# Computed band gaps across crystals of space group P3m1 that contain selenium

This table collects 11 crystals of space group P3m1 that contain selenium. Their band gaps were calculated with GPAW 26.7.0 at the PBEsol level. Before these calculations, the crystal structures had been relaxed with PBE. Unlike the other columns, the mean atomic mass is worked out from the formula alone.

```
crystal,mean atomic mass (u),band gap (eV)
AgSbSe2,97,0.552
Zn3TeSeS,72,0.293
CuSbSe2,86,0.000
Hg6TeSe2S3,132,0.000
ZnHgSe2,106,0.000
ZrHfTiSe6,88,0.000
Zn2HgSeS2,79,0.000
Zn4TeSe2S,72,0.263
Mg2Cd2HgSe5,87,0.252
InSbSe2,99,0.868
Zn2CdSe3,80,0.577
```

The mean atomic mass does not follow the band gap in any obvious pattern within this set. Averaged over the 4 crystals that contain mercury, the band gap is 0.063 eV. For the remaining crystals it is 0.365 eV.